The density of states near the Fermi level and Fermi velocity of the 7 crystals that contain carbon in the following table are calculated values, obtained with PW91 as implemented in SIESTA 5.4.2. The crystal structures used here had been relaxed beforehand with r2SCAN. The mean atomic mass listed in the table is not a result of the calculations but follows directly from the chemical formula.

| crystal | mean atomic mass (u) | DOS within 0.2 eV of the Fermi level (states/eV per atom) | mean Fermi velocity (×10⁵ m/s) |
|---|---|---|---|
| ZrC (rock salt) | 51.62 | 0.15 | 5.625 |
| TiMoCN (R3m) | 42.46 | 0.39 | 5.168 |
| HfMoCN (R3m) | 75.11 | 0.39 | 5.138 |
| ZrMoCN (R3m) | 53.30 | 0.39 | 4.799 |
| TaWSiC (R3m) | 101.22 | 0.73 | 4.142 |
| NbWSiC (R3m) | 79.21 | 0.79 | 3.844 |
| TiWSiC (R3m) | 67.95 | 0.72 | 3.756 |

In general, a higher Fermi velocity goes along with a lower density of states near the Fermi level in this set. This is not without exceptions. TaWSiC, whose Fermi velocity of 4.142 ×10⁵ m/s is higher than that of TiWSiC (3.756 ×10⁵ m/s), has a density of states near the Fermi level of 0.73 states/eV per atom, which is higher than the 0.72 states/eV per atom of TiWSiC. At one end of the range stands ZrC, whose Fermi velocity of 5.625 ×10⁵ m/s is the highest in the table, and at the other end TiWSiC, with 3.756 ×10⁵ m/s.